# Crystals of space group Pm-3n: volumes per atom

I calculated the volumes per atom of 8 crystals of space group Pm-3n with PBE, using VASP, and collected the results in the table below. Unlike the other columns, the mean atomic mass needs no calculation beyond the formula.

```
crystal  mean atomic mass (u)  volume per atom (Å³)
Mo3Si                    79.0                  14.8
Te                      127.6                  29.1
LiS3                     25.8                  15.7
CuI3                    111.1                  30.9
ZnS                      48.7                  25.1
BeH3                      3.0                   4.4
Si3Ge                    39.2                  16.2
Sb                      121.8                  27.9
```

Crystals with a larger volume per atom mostly have a higher mean atomic mass as well. This does not hold for Si3Ge and Mo3Si: Si3Ge has the larger volume per atom of the two, 16.2 Å³ against 14.8 Å³, and still the lower mean atomic mass, 39.2 u against 79.0 u. I find the largest volume per atom for CuI3 (30.9 Å³) and the smallest volume per atom for BeH3 (4.4 Å³).